The mean nearest-neighbour distance, density, formation energy and density of states near the Fermi level in the following table were computed in the unnamed plane-wave code with PBEsol, for 11 crystals that contain zirconium.

| crystal | mean nearest-neighbour distance (Å) | density (g/cm³) | formation energy (eV/atom) | DOS within 0.2 eV of the Fermi level (states/eV per atom) |
|---|---|---|---|---|
| ZrTi2NbN4 (R3m) | 2.15 | 6.8 | −1.715 | 0.4 |
| ZrTi2NbN4 (P4/mmm) | 2.14 | 6.7 | −1.692 | 0.4 |
| ZrTaN2 (Pmma) | 2.22 | 11.3 | −1.526 | 0.4 |
| ZrHf2WN4 (Cmmm) | 2.22 | 12.9 | −1.442 | 0.3 |
| Zr3Ta2CN4 (Amm2) | 2.24 | 10.0 | −1.178 | 0.5 |
| Zr2PC (P-3m1) | 2.42 | 6.1 | −1.021 | 0.6 |
| Zr3TaC4 (Pm-3m) | 2.30 | 8.6 | −0.884 | 0.2 |
| ZrPtSi2 (Pmn2_1) | 2.57 | 9.2 | −0.800 | 0.3 |
| ZrNi (Cmcm) | 2.62 | 7.7 | −0.477 | 0.7 |
| ZrVGe2 (P4/mmm) | 2.60 | 6.7 | −0.258 | 0.8 |
| ZrMo (CsCl type) | 2.86 | 8.7 | 0.066 | 1.7 |

- Crystals with a larger mean nearest-neighbour distance mostly have a higher formation energy as well.
- Compare ZrTi2NbN4 (R3m) and ZrTi2NbN4 (P4/mmm): the mean nearest-neighbour distance is larger for ZrTi2NbN4 (R3m) (2.15 Å, against 2.14 Å), but the formation energy is lower (−1.715 eV/atom, against −1.692 eV/atom).
- ZrMo has the largest mean nearest-neighbour distance in the table, 2.86 Å, and ZrTi2NbN4 (P4/mmm) the smallest, 2.14 Å.